We calculate the mean nearest-neighbour distance, density and formation energy of 10 crystals that contain copper with AM05 in SIESTA 5.4.2, and the table below gives the results.

| crystal | mean nearest-neighbour distance (Å) | density (g/cm³) | formation energy (eV/atom) |
|---|---|---|---|
| NaCu4S4 (P-3m1) | 2.293 | 4.58 | -0.371 |
| CuAg2TeS3Cl (Cm) | 2.358 | 4.87 | -0.125 |
| InCuSeS (P-4) | 2.391 | 5.22 | -0.405 |
| Al2CuAgTe4 (I-4) | 2.634 | 5.25 | -0.226 |
| In2CuAgSe4 (I-4) | 2.512 | 5.60 | -0.368 |
| LiLaCu2P2 (P-3m1) | 2.498 | 5.91 | -0.829 |
| LaCuSO (P4/nmm) | 2.373 | 6.34 | -2.149 |
| Cu2Te (antifluorite) | 2.645 | 7.42 | 0.297 |
| Cu3Ag3Sn2 (Pmm2) | 2.761 | 9.54 | 0.061 |
| TiNb2Cu6Pt (P4mm) | 2.558 | 10.06 | -0.063 |

The formation energy is highest for Cu2Te, at 0.297 eV/atom, and lowest for LaCuSO, at -2.149 eV/atom. As a tendency, the table pairs a higher formation energy with a larger mean nearest-neighbour distance. CuAg2TeS3Cl and LiLaCu2P2 go against this tendency. The formation energy of CuAg2TeS3Cl is higher (-0.125 eV/atom against -0.829 eV/atom), yet its mean nearest-neighbour distance is smaller (2.358 Å against 2.498 Å).